Calculated Poisson's ratio and entropy at 298 K of crystals that contain aluminium

Listed below are the calculated Poisson's ratio and entropy at 298 K of 9 crystals that contain aluminium. The calculations were done with PET-OMAD-S in UPET 0.3.1.

| crystal | structure | Poisson's ratio | entropy at 298 K (J/(K·mol of atoms)) |
|---|---|---|---|
| SrAl2 | cubic Laves | 0.2072 | 33 |
| AlBN2 | Cm | 0.2343 | 8 |
| ZnAlGaSe4 | I-4 | 0.2380 | 35 |
| Ga3AlAs4 | R3m | 0.2593 | 32 |
| Sc3AlIr4 | Im-3m | 0.3002 | 30 |
| Ti4Al3Cu | I4/mmm | 0.3011 | 27 |
| Al2CuIr | P4/mmm | 0.3137 | 29 |
| Sc2AlIn5 | I4/mmm | 0.3177 | 39 |
| Al2Cu | Cmcm | 0.3463 | 31 |

The entropy at 298 K ranges from 8 J/(K·mol of atoms) for AlBN2 to 39 J/(K·mol of atoms) for Sc2AlIn5. Knowing the Poisson's ratio of a crystal in this set tells one little about its entropy at 298 K. AlBN2 and ZnAlGaSe4 have nearly the same Poisson's ratio (0.2343 and 0.2380), but their entropy at 298 K differs clearly: 8 J/(K·mol of atoms) for AlBN2 and 35 J/(K·mol of atoms) for ZnAlGaSe4.